The table below lists the density and density of states near the Fermi level of 7 crystals that contain silicon, calculated with GFN1-xTB in tblite 0.8.0. No calculation was needed for the mean atomic mass, which is given by the formula.

| crystal | density (g/cm³) | DOS within 0.2 eV of the Fermi level (states/eV per atom) | mean atomic mass (u) |
|---|---|---|---|
| ZrSi4Ge2C3 (P3m1) | 4.06 | 0.508 | 38.5 |
| TaSi3Ge3C (Pmm2) | 6.62 | 0.584 | 61.9 |
| Si3Ge3SnC (P3m1) | 4.33 | 0.149 | 54.1 |
| Si3Ge2PbC2 (R3m) | 5.51 | 0.205 | 57.6 |
| Si5Ge2Pb (R3m) | 4.14 | 0.209 | 61.6 |
| SiGe6Sn (Cm) | 4.85 | 0.060 | 72.8 |
| Si6GePb (P3m1) | 3.82 | 0.220 | 56.0 |

- The density of states near the Fermi level ranges from 0.060 states/eV per atom for SiGe6Sn to 0.584 states/eV per atom for TaSi3Ge3C.
- No clear tendency links the mean atomic mass to the density of states near the Fermi level in this table.
- If we take only the 4 crystals that contain carbon, the mean density of states near the Fermi level is 0.361 states/eV per atom, compared with 0.163 states/eV per atom for the remaining ones.